### Selected crystals of space group P6/mmm and their calculated densities of states near the Fermi level

The following table presents the densities of states near the Fermi level of 17 crystals of space group P6/mmm, as calculated with WC using FLEUR. The calculations rest on crystal structures obtained beforehand by relaxation with PBE. The mean atomic mass given in the table is not a result of the calculations. It follows directly from the chemical formula.

```
crystal   DOS within 0.2 eV of the Fermi level (states/eV per atom)  mean atomic mass (u)
ScH2Cl                                                         0.09                 20.61
SrAu5                                                          0.35                178.75
AgSn2                                                          0.45                115.10
AgBi2                                                          0.46                175.28
LaCu3Sn2                                                       0.51                 94.49
AgPb2                                                          0.52                174.09
ZrCo3B2                                                        0.52                 48.27
ScCo3B2                                                        0.55                 40.56
LuCo3B2                                                        0.57                 62.23
YCo3B2                                                         0.58                 47.89
YCd2                                                           0.72                104.58
Ti                                                             0.99                 47.87
LaFe3Sn2                                                       1.02                 90.64
LaNi3Sn2                                                       1.03                 92.07
LaRu3Sn2                                                       1.15                113.26
LaOs3Sn2                                                       1.18                157.84
GdCo5                                                          1.67                 75.32
```

The values of the density of states near the Fermi level span the interval between 0.09 states/eV per atom, found for ScH2Cl, and 1.67 states/eV per atom, found for GdCo5. The values given here reveal no systematic dependence of the density of states near the Fermi level on the mean atomic mass. The 5 crystals that contain lanthanum have a mean density of states near the Fermi level of 0.98 states/eV per atom, while the remaining crystals have a mean of 0.62 states/eV per atom. With mean atomic masses of 115.10 u and 113.26 u, AgSn2 and LaRu3Sn2 are nearly alike in this respect. Their densities of states near the Fermi level, however, are 0.45 states/eV per atom and 1.15 states/eV per atom respectively.